**Computed band gaps across crystals of four elements**

Below are the band gaps for 13 crystals of four elements, calculated with TASK as implemented in GPAW. Before these calculations, all structures had been relaxed with r2SCAN. The mean atomic mass in the table is not a calculated result but follows directly from the formula.

```
crystal     structure  band gap (eV)  mean atomic mass (u)
NaLi2LaBi2      P-3m1          1.098                    99
MgHgSn2As4        I-4          0.666                    95
HfTiPt2S8        C2/m          0.701                    73
Cu2HgSnS4       I-42m          0.332                    72
Mg2InCuSe4         P1          0.498                    68
TiSnPb2O6       Fm-3m          3.730                    68
Ba2HfTiO6       Fm-3m          3.312                    60
Ba2CaWO6         I4/m          3.888                    59
Sr2HfTiO6        I4/m          3.610                    50
Sr2CaWO6         I4/m          4.037                    50
Hf2SiGeO8         I-4          6.016                    49
Ca2MgWO6        Fm-3m          3.744                    38
SrAl2SnO6       I-42m          1.980                    36
```

- The band gap spans from 0.332 eV for Cu2HgSnS4 up to 6.016 eV for Hf2SiGeO8.
- Crystals with a higher mean atomic mass tend to have a smaller band gap, though the trend is not strict.
- One pair that goes against the trend is Ba2CaWO6 and SrAl2SnO6. The mean atomic mass is 59 u for Ba2CaWO6 and 36 u for SrAl2SnO6, while the band gap is 3.888 eV and 1.980 eV, so the band gap of Ba2CaWO6 is larger despite its higher mean atomic mass.
- The same happens with NaLi2LaBi2 and Cu2HgSnS4, where NaLi2LaBi2 has a higher mean atomic mass of 99 u against 72 u for Cu2HgSnS4 and still ends up with a larger band gap, 1.098 eV as opposed to 0.332 eV.
- The 8 crystals that contain oxygen have a mean band gap of 3.790 eV, against 0.659 eV for the rest.